Computed defect formation energy, maximum shift of a host atom and outward shift of the neighbours for a set of point defects in crystals that contain selenium

The table contains 11 point defects in crystals that contain selenium. For each crystal it shows the defect formation energy, maximum shift of a host atom and outward shift of the neighbours, calculated with PET-OMAD-S in UPET 0.3.1.

```
crystal     crystal structure                                                    defect  defect formation energy (eV)  max. shift of a host atom (Å)  mean outward shift of neighbours (Å)
Hg2SeS                  P-4m2                        Se-on-S antisite, cell of 32 atoms                         −0.03                            0.1                                  0.09
GeSb2Te3Se                R3m         Te-on-Sb antisite (site 2 of 2), cell of 28 atoms                          0.04                            0.1                                  0.03
Ga2Cu2Se3S                 C2                Se vacancy (site 1 of 2), cell of 31 atoms                          2.38                            0.6                                  0.02
CdHgSeS                   R3m                       Hg-on-Cd antisite, cell of 28 atoms                          0.84                            0.0                                  0.02
GeSn2Te2Se               P3m1                       Sn-on-Se antisite, cell of 24 atoms                          1.21                            0.1                                  0.00
Mg4TeSe3                 P3m1                              Te vacancy, cell of 31 atoms                          2.85                            1.0                                 −0.06
Pb4TeSeS2                C2/m                        S-on-Se antisite, cell of 32 atoms                          0.03                            0.1                                 −0.06
MgPb2Se2S               P-3m1                               S vacancy, cell of 23 atoms                          2.28                            0.2                                 −0.09
CdPb2SeS2                P3m1                S vacancy (next to 6 Pb), cell of 23 atoms                          2.05                            0.2                                 −0.10
Sb4Te5Se                    –  Sb-on-Te antisite (site 1 of 3), sheet, cell of 20 atoms                          0.57                            0.2                                 −0.13
PtSe2                       –                       Pt vacancy, sheet, cell of 35 atoms                          2.26                            0.6                                 −0.15
```

Among these crystals, the defect formation energy ranges from −0.03 eV for the Se-on-S antisite in Hg2SeS to 2.85 eV for the Te vacancy in Mg4TeSe3. The maximum shift of a host atom and the defect formation energy tend to rise together: a larger maximum shift of a host atom usually goes with a higher defect formation energy. The tendency does not hold for the Se-on-S antisite in Hg2SeS and the Hg-on-Cd antisite in CdHgSeS. For the Se-on-S antisite in Hg2SeS, the maximum shift of a host atom is 0.1 Å and the defect formation energy is −0.03 eV. For the Hg-on-Cd antisite in CdHgSeS, they are 0.0 Å and 0.84 eV. So the Se-on-S antisite in Hg2SeS has the larger maximum shift of a host atom but the lower defect formation energy.